Below are mean nearest-neighbour distance and shear modulus of 11 crystals of space group Pmn2_1 that contain oxygen, calculated with SevenNet-l3i5 using SevenNet 0.13.0.

| crystal | mean nearest-neighbour distance (Å) | shear modulus (GPa) |
|---|---|---|
| SrRu2PbO6 | 2.1157 | 51.88 |
| MgZnO2 | 1.9934 | 41.97 |
| La2SeSO | 2.6105 | 21.56 |
| SrIr2PbO6 | 2.1307 | 52.91 |
| Zr2SO3 | 2.2555 | 49.39 |
| TiSiO4 | 1.8343 | 129.93 |
| PbSO4 | 1.6599 | 16.81 |
| Ca2Zr2SO5 | 2.1989 | 59.96 |
| SrSn2PbO6 | 2.1843 | 67.43 |
| TiTaO4 | 1.9685 | 77.09 |
| TiNbO4 | 2.0046 | 80.95 |

TiSiO4 tops the table in shear modulus with 129.93 GPa, while PbSO4 sits at the bottom with 16.81 GPa. Sorting by the shear modulus does not sort the mean nearest-neighbour distance in any clear way. The 3 crystals that contain titanium have a mean shear modulus of 95.99 GPa, the others 45.24 GPa.